**Volume per atom and formation energy of crystals that contain palladium**

UPET calculations at the PET-OMat-S level were carried out for 6 crystals that contain palladium, and the resulting volume per atom and formation energy are tabulated below. The mean atomic mass given in the table is derived from the formula, not from the calculations.

\begin{tabular}{lrrr}
\hline
crystal & volume per atom (Å³) & mean atomic mass (u) & formation energy (eV/atom) \\
\hline
MnPd2Ru (Pmmm) & 14.6 & 92.2 & 0.07 \\
Ni3Pd (Pmmm) & 12.0 & 70.6 & 0.03 \\
MnCoNi5Pd (Pmm2) & 11.6 & 64.2 & -0.02 \\
PdWGe2 (P2\_1) & 15.8 & 108.9 & -0.07 \\
NiPdSi2 (P2\_1/m) & 13.7 & 55.3 & -0.46 \\
Pd2Ir3RuSi3 (Amm2) & 14.4 & 108.3 & -0.47 \\
\hline
\end{tabular}

The volume per atom is mostly larger where the mean atomic mass is higher. This tendency is not followed by Ni3Pd and NiPdSi2. Although Ni3Pd has the higher mean atomic mass (70.6 u against 55.3 u), its volume per atom is smaller (12.0 Å³ against 13.7 Å³).